### Films with (110) faces: surface energy and mean nearest-neighbour distance

The surface energy and mean nearest-neighbour distance of 11 films with (110) faces in this table come from PET-OMat-S calculations in UPET.

| crystal | crystal structure | film | surface energy (J/m²) | mean nearest-neighbour distance (Å) |
|---|---|---|---|---|
| CrS2(110) | I-42d | 7.2 Å | 0.000 | 2.2026 |
| Na2Te(110) | antifluorite | 7.8 Å | 0.264 | 3.1012 |
| LiInTe2(110) | I-42d | 11.5 Å | 0.280 | 2.7601 |
| Sr2SeS(110) | P4/mmm | 15.5 Å | 0.343 | 3.0453 |
| GeSe2(110) | I-42d | 12.9 Å | 0.389 | 2.3445 |
| CoSi(110) | CsCl type | 9.7 Å | 0.815 | 2.3496 |
| HfTiNbN3(110) | I4mm | 6.6 Å | 1.078 | 2.1367 |
| HfTi2N3(110) | I4/mmm | 6.5 Å | 1.115 | 2.0982 |
| TaNb3(110) | Fm-3m | 4.7 Å | 2.116 | 2.7406 |
| Ni(110) | fcc | 14.7 Å | 2.449 | 2.4335 |
| Fe3Ni2(110) | C2/m | 7.5 Å | 2.455 | 2.3609 |

Surface energy ranges from 0.000 J/m² for CrS2(110) to 2.455 J/m² for Fe3Ni2(110). In this table the surface energy and the mean nearest-neighbour distance show no clear relation.